For 11 crystals that contain lanthanum, the mean nearest-neighbour distance and Drude plasma energy were calculated with PBEsol, using the unnamed code, and the results are collected in the following table.

```
crystal              mean nearest-neighbour distance (Å)  Drude plasma energy (eV)
LaO2 (I4/mmm)                                      2.120                     5.097
LaH2 (fluorite)                                    2.423                     3.932
LaMo2B2 (I4/mmm)                                   2.463                     4.111
LaAl2Ga2 (P-3m1)                                   2.669                     4.491
LaRu2 (P6/mmm)                                     2.679                     4.404
LaNi2 (cubic Laves)                                2.705                     3.694
LaGa2 (P6/mmm)                                     2.744                     3.898
LaGe2 (I4_1/amd)                                   2.759                     4.432
LaCd2Ge2 (P-3m1)                                   2.778                     4.669
LaPd2 (P6/mmm)                                     2.792                     3.993
LaAu (Cmcm)                                        3.107                     4.003
```

LaAu shows the largest mean nearest-neighbour distance in the table (3.107 Å), while the smallest belongs to LaO2 (2.120 Å). The mean nearest-neighbour distance does not follow the Drude plasma energy in any evident way here.